Calculated values of mean nearest-neighbour distance and density are reported here for 9 crystals that contain cobalt. They were obtained with GPAW 26.7.0 at the PBEsol level. The mean atomic mass requires no calculation, being determined by the composition of each crystal.

| crystal | structure | mean atomic mass (u) | mean nearest-neighbour distance (Å) | density (g/cm³) |
|---|---|---|---|---|
| TaAlCo | Cmmm | 89.0 | 2.65 | 10.563 |
| TlFeCo2 | Heusler | 94.5 | 2.58 | 11.871 |
| Co2RhRu | Cmmm | 80.5 | 2.55 | 11.233 |
| Hf3ZnGa3Co2 | P-6 | 103.1 | 2.54 | 11.108 |
| HfVCoSi2 | I-4m2 | 68.9 | 2.43 | 8.042 |
| BeGaCo2 | Heusler | 49.2 | 2.37 | 7.981 |
| CoAs2 | Pa-3 | 69.6 | 2.35 | 7.565 |
| Co2Ni2AsP3 | Pmm2 | 50.4 | 2.29 | 6.786 |
| Co2P | Pnma | 49.6 | 2.17 | 7.988 |

In most cases, a crystal whose density is higher also has a mean nearest-neighbour distance that is larger. The trend does not hold for Co2RhRu and TaAlCo. The density is higher for Co2RhRu (11.233 g/cm³) than for TaAlCo (10.563 g/cm³), but the mean nearest-neighbour distance of Co2RhRu, 2.55 Å, is smaller than the 2.65 Å of TaAlCo.

Co2P and CoAs2 also run counter to the trend: although the density of Co2P is higher (7.988 g/cm³ compared with 7.565 g/cm³), its mean nearest-neighbour distance, at 2.17 Å, is smaller than that of CoAs2, at 2.35 Å. The values of density span the interval between 6.786 g/cm³, for Co2Ni2AsP3, and 11.871 g/cm³, for TlFeCo2.